This entry collects the formation energy and mean nearest-neighbour distance of 10 crystals of space group P-43m. All values come from PET-OMat-S calculations run in UPET.

| crystal | formation energy (eV/atom) | mean nearest-neighbour distance (Å) |
|---|---|---|
| Mo3SiC4 | 0.4172 | 1.95 |
| Zn3Cd3P4 | 0.0660 | 2.57 |
| Ge5Sn3 | 0.0414 | 2.60 |
| Mn3ZnTe4 | -0.1861 | 2.72 |
| NaSc3HgAs4 | -0.5209 | 2.71 |
| Mg3Ag2Te4 | -0.5934 | 2.84 |
| Sc4Au4Ge3Sn | -0.7138 | 2.73 |
| Mg3ZnTe4 | -0.7686 | 2.75 |
| Mg3Ag2S4 | -0.8770 | 2.54 |
| AlB3N4 | -1.0096 | 1.65 |

Plotted against each other, the formation energy and the mean nearest-neighbour distance of these crystals scatter without a clear trend.